The following table gives calculated density and mean nearest-neighbour distance for 16 crystals of three elements. The calculations used PET-OMat-S and were carried out in UPET 0.3.1. The mean atomic mass follows from the formula, so it does not depend on the method used.

<table>
<tr><th>crystal</th><th>density (g/cm³)</th><th>mean atomic mass (u)</th><th>mean nearest-neighbour distance (Å)</th></tr>
<tr><td>Hg3Pt3Sn2 (Pm)</td><td>13.959</td><td>178.1</td><td>2.7568</td></tr>
<tr><td>BaPd2As2 (Fmmm)</td><td>7.675</td><td>100.0</td><td>2.7760</td></tr>
<tr><td>CuPd2Rh3 (P-62m)</td><td>11.390</td><td>97.5</td><td>2.6824</td></tr>
<tr><td>NiPt3Si4 (Pm)</td><td>10.795</td><td>94.5</td><td>2.3874</td></tr>
<tr><td>MgHg2N2 (P-3m1)</td><td>10.222</td><td>90.7</td><td>2.3333</td></tr>
<tr><td>FeCoPd2 (Cmmm)</td><td>10.032</td><td>81.9</td><td>2.6728</td></tr>
<tr><td>CrNiSb (P-62m)</td><td>7.898</td><td>77.5</td><td>2.5968</td></tr>
<tr><td>MnNi2Sb (Pm-3m)</td><td>8.496</td><td>73.5</td><td>2.5641</td></tr>
<tr><td>ZrVZn (Imma)</td><td>6.807</td><td>69.2</td><td>2.6592</td></tr>
<tr><td>MoAsP (Cmc2_1)</td><td>7.029</td><td>67.3</td><td>2.3761</td></tr>
<tr><td>Ta3NbO10 (Pmm2)</td><td>7.345</td><td>56.8</td><td>1.9427</td></tr>
<tr><td>TaSbO5 (I4mm)</td><td>4.811</td><td>54.7</td><td>1.9142</td></tr>
<tr><td>Nb4C3N (Fmm2)</td><td>7.548</td><td>52.7</td><td>2.2613</td></tr>
<tr><td>Cr2WSi6 (C222)</td><td>6.710</td><td>50.7</td><td>2.4799</td></tr>
<tr><td>Co2CuO4 (spinel)</td><td>6.101</td><td>35.1</td><td>1.9261</td></tr>
<tr><td>VCrB2 (Amm2)</td><td>5.954</td><td>31.1</td><td>1.9845</td></tr>
</table>

The table shows a positive tendency between mean atomic mass and density. A higher mean atomic mass mostly comes with a higher density. BaPd2As2 and MgHg2N2 go against this tendency. The mean atomic mass of BaPd2As2 (100.0 u) is higher than that of MgHg2N2 (90.7 u), yet its density (7.675 g/cm³) is lower than the density of MgHg2N2 (10.222 g/cm³).

Why is BaPd2As2 less dense than MgHg2N2 when its atoms are heavier? They are spread out more, at 21.6 Å³ per atom compared with 14.7 Å³, and with density being mean atomic mass over volume per atom, the volume difference wins. A second exception is ZrVZn, which has a higher mean atomic mass than Nb4C3N (69.2 u against 52.7 u), yet its density is lower than that of Nb4C3N (6.807 g/cm³ against 7.548 g/cm³). ZrVZn is the less dense of the two even though its atoms are heavier. The reason is that they take up more room: the volume per atom is 16.9 Å³ for ZrVZn against 11.6 Å³ for Nb4C3N. Density is mean atomic mass divided by volume per atom, so the extra volume more than cancels the extra mass. The density spans a range from 4.811 g/cm³ for TaSbO5 up to 13.959 g/cm³ for Hg3Pt3Sn2. For the 3 crystals that contain oxygen, the mean density comes to 6.086 g/cm³. For all others it comes to 8.809 g/cm³.